The following table collects the calculated volume per atom, density and band gap of 15 crystals that contain lead. The calculations were carried out in the unnamed plane-wave code at the r2SCAN level. The mean atomic mass is determined by the formula alone and requires no calculation.

```
crystal     structure  volume per atom (Å³)  density (g/cm³)  mean atomic mass (u)  band gap (eV)
AlCuPbAs2        Pmmm                  25.8             5.76                    90          0.000
La6MgPb            Cm                  34.0             6.50                   133          0.000
Sn9Pb              C2                  28.1             7.54                   128          0.000
Mg2ZnPb2         P2/c                  25.6             6.84                   106          0.000
Si5GePb2           Cm                  24.7             5.28                    78          0.000
HgSnPb2Te4       P2/m                  32.5             7.95                   156          0.000
Ge3SnPb3C        Amm2                  27.5             7.32                   121          0.000
NaSiPb       P6_3/mmc                  23.4             6.11                    86          0.000
TiPbN2           Ima2                  16.0             7.36                    71          2.146
ZnPbO2         P2_1/m                  16.8             7.55                    76          2.269
PbF3            Fm-3m                  22.7             4.82                    66          2.417
SrTi2PbO6      Pmn2_1                  12.3             6.59                    49          2.567
HfAl2PbO6      P4/mmm                  10.1             8.78                    54          2.570
ZrSnPb2O6        Amm2                  14.2             8.45                    72          2.780
SrHf2PbO6        Amm2                  14.2             8.76                    75          4.066
```

The largest volume per atom in the table belongs to La6MgPb, with 34.0 Å³, and the smallest to HfAl2PbO6, with 10.1 Å³. The volume per atom and the mean atomic mass tend to rise together across the table. The tendency does not hold for PbF3 and SrHf2PbO6. With a volume per atom of 22.7 Å³, PbF3 exceeds SrHf2PbO6 (14.2 Å³), but the mean atomic mass of PbF3, 66 u, is lower than that of SrHf2PbO6, 75 u. The mean volume per atom is 13.5 Å³ over the 5 crystals that contain oxygen and 26.0 Å³ over the remaining ones.

Whether each of these crystals can be synthesized is not decided by such calculations, and some are known only as computed structures.